Worked example with crystals of the CdI2 type and their lattice parameter c and formation energy

In this example we computed the lattice parameter c and formation energy of 10 crystals of the CdI2 type. Every calculation used MACE-MPA-0 and was run in MACE 0.3.16.

| crystal | c (Å) | formation energy (eV/atom) |
|---|---|---|
| Rh2Ir | 6.661 | -0.009 |
| RhRu2 | 6.638 | 0.074 |
| Fe2Pt | 6.468 | -0.014 |
| NbCo2 | 6.427 | 0.275 |
| Ta2Ge | 5.660 | 0.100 |
| Ta2Si | 5.511 | 0.001 |
| PtTe2 | 5.450 | -0.443 |
| NiSi2 | 5.314 | -0.104 |
| Ta2B | 4.988 | -0.380 |
| Ta2C | 4.893 | -0.638 |

The highest formation energy in the table belonged to NbCo2, with 0.275 eV/atom, and the lowest to Ta2C, with -0.638 eV/atom. Next we compared the formation energy with the lattice parameter c. Crystals with a higher formation energy mostly had a larger lattice parameter c as well, though not in every case.

The trend did not hold for every pair. NbCo2 had the higher formation energy (0.275 eV/atom against -0.009 eV/atom), yet its lattice parameter c (6.427 Å) was smaller than that of Rh2Ir (6.661 Å). A second case that broke the pattern involved Ta2Ge and Fe2Pt. For Ta2Ge we obtained a formation energy of 0.100 eV/atom and a lattice parameter c of 5.660 Å, and for Fe2Pt a formation energy of -0.014 eV/atom and a lattice parameter c of 6.468 Å. So Ta2Ge had the higher formation energy, but its lattice parameter c was smaller.